Crystals of space group Pm that contain tellurium, Poisson's ratio and lattice parameter b from calculation

For 7 crystals of space group Pm that contain tellurium, Poisson's ratio and lattice parameter b were computed at the PET-OMat-S+D3(BJ) level using UPET and are summarized in the table. These calculations do not establish whether all of these crystals can be synthesised. Some are known only as computed structures.

| crystal | Poisson's ratio | b (Å) |
|---|---|---|
| Sb4Te4SeS | 0.2629 | 4.20 |
| Sb2TeSeS | 0.2810 | 4.05 |
| Sc2BiSbTe6 | 0.2530 | 4.18 |
| BiSb3Te3Se3 | 0.2675 | 4.19 |
| GaInTeSe | 0.2796 | 4.05 |
| Bi4Sb4Te5SeS6 | 0.3083 | 4.14 |
| W3MoTe2Se4S2 | 0.2428 | 3.30 |

Among the listed crystals, lattice parameter b is largest for Sb4Te4SeS (4.20 Å) and smallest for W3MoTe2Se4S2 (3.30 Å). No correlation between Poisson's ratio and lattice parameter b can be identified from these values. For the subset of 3 crystals that contain bismuth, the mean lattice parameter b is 4.17 Å. For the remaining crystals it is 3.90 Å.